The mean nearest-neighbour distance, transverse speed of sound and maximum zone-centre phonon frequency without LO shift below were calculated for 9 crystals of space group Pm-3n with PBEsol, using VASP 6.6.1.

```
crystal,mean nearest-neighbour distance (Å),transverse speed of sound (km/s),"max. phonon at Γ, no LO shift (cm⁻¹)"
Hf3Ge,2.7609,1.95,218.32
Nb3Sb,2.6945,3.13,248.08
Ta3Au,2.6646,2.06,208.72
W3Si,2.5244,3.03,326.83
V3Sb,2.5087,3.35,278.87
Mo3Si,2.5030,3.95,338.92
V3Au,2.4747,2.70,238.44
Cr3Ge,2.3305,4.22,330.72
Cr3Si,2.2979,4.94,426.63
```

A higher transverse speed of sound tends to go with a higher maximum zone-centre phonon frequency without LO shift. Nb3Sb and W3Si break the pattern. The transverse speed of sound of Nb3Sb is higher (3.13 km/s against 3.03 km/s), but its maximum zone-centre phonon frequency without LO shift is lower (248.08 cm⁻¹ against 326.83 cm⁻¹).

The transverse speed of sound is highest for Cr3Si, at 4.94 km/s, and lowest for Hf3Ge, at 1.95 km/s. Transverse speed of sound falls at each step down the group: Cr3Si 4.94 km/s, Mo3Si 3.95 km/s, W3Si 3.03 km/s. The 3 crystals that contain silicon have a mean transverse speed of sound of 3.97 km/s. The others average 2.90 km/s.